The table lists the change in volume per atom, maximum atomic spin moment and distance to the site's neighbours of 8 sulfur-doped crystals, calculated with PBE in Quantum ESPRESSO 7.5.

<table>
<tr><th>crystal</th><th>crystal structure</th><th>defect</th><th>change in volume (%)</th><th>max. spin moment of an atom (μB)</th><th>mean distance to neighbours (Å)</th></tr>
<tr><td>NaBr</td><td>rock salt</td><td>S-doped, cell of 32 atoms</td><td>-0.575</td><td>0.7</td><td>2.961</td></tr>
<tr><td>LaCl3</td><td>P6_3/m</td><td>S-doped, cell of 24 atoms</td><td>0.610</td><td>0.7</td><td>3.301</td></tr>
<tr><td>Si2N2O</td><td>Cmc2_1</td><td>S-doped, cell of 30 atoms</td><td>2.763</td><td>0.1</td><td>2.237</td></tr>
<tr><td>Si5GeN8</td><td>Pm</td><td>S-doped, cell of 28 atoms</td><td>4.913</td><td>0.0</td><td>2.179</td></tr>
<tr><td>Si3N4</td><td>P6_3/m</td><td>S-doped, cell of 28 atoms</td><td>4.982</td><td>0.1</td><td>2.140</td></tr>
<tr><td>NaBiF4</td><td>R-3m</td><td>S-doped, cell of 24 atoms</td><td>5.831</td><td>0.7</td><td>2.723</td></tr>
<tr><td>Ca3PbF8</td><td>Cmmm</td><td>S-doped, cell of 24 atoms</td><td>6.619</td><td>0.4</td><td>2.910</td></tr>
<tr><td>CaF2</td><td>fluorite</td><td>S-doped, cell of 24 atoms</td><td>6.809</td><td>0.6</td><td>2.609</td></tr>
</table>

The distance to the site's neighbours and the maximum atomic spin moment broadly move together: crystals with a larger distance to the site's neighbours generally have a larger maximum atomic spin moment. For S-doped Si5GeN8 and S-doped Si3N4 the order is different: S-doped Si5GeN8 has the larger distance to the site's neighbours (2.179 Å versus 2.140 Å), while its maximum atomic spin moment (0.0 μB) is smaller than that of S-doped Si3N4 (0.1 μB).